The 14 films that contain silicon in the table below are compared by their surface energy relative to the bulk and H2 and electron affinity. Every entry is a calculated value, obtained with PBEsol as implemented in VASP.

| crystal | crystal structure | film | surface energy against bulk and H2 (J/m²) | electron affinity (eV) |
|---|---|---|---|---|
| Si4GeSn(010) | Imm2 | 12.0 Å, H-capped | 0.189 | 3.745 |
| SiGeSn2(11-20) | R3m | 8.5 Å, H-capped | 0.149 | 3.813 |
| Si5Ge(010) | Imm2 | 17.4 Å, H-capped | 0.182 | 3.804 |
| SiGe3(10-10) | P6_3mc | 6.9 Å, H-capped | 0.261 | 3.568 |
| SiGeSn(001) | C2/m | 16.0 Å, H-capped | 0.563 | 3.996 |
| SiGe4(100) | C2/m | 5.7 Å, H-capped | 0.378 | 3.394 |
| SiGe3Sn2(11-20) | P3m1 | 8.4 Å, H-capped | 0.320 | 3.615 |
| SiGe(110) | zinc blende | 21.5 Å, H-capped | 0.291 | 3.713 |
| Si5C(100) | I-4m2 | 5.4 Å, H-capped | -0.217 | 3.899 |
| SiC(11-20) | wurtzite | 4.6 Å, H-capped | 0.015 | 1.995 |
| Si2Sn(11-20) | P3m1 | 8.2 Å, H-capped | 0.164 | 3.504 |
| Si2Ge3Sn(010) | Imm2 | 6.1 Å, H-capped | 0.247 | 3.334 |
| Si3GeSn2(100) | I-4m2 | 4.1 Å, H-capped | 0.261 | 3.505 |
| Si3Sn(100) | Pmma | 7.9 Å, H-capped | 0.154 | 3.773 |

Of all the entries, SiGeSn(001) shows the highest surface energy relative to the bulk and H2 and Si5C(100) the lowest: 0.563 J/m² against -0.217 J/m². Knowing the surface energy relative to the bulk and H2 of one of these crystals says little about its electron affinity. A mean surface energy relative to the bulk and H2 of 0.284 J/m² is found for the 10 entries that contain germanium, compared with 0.029 J/m² for the rest.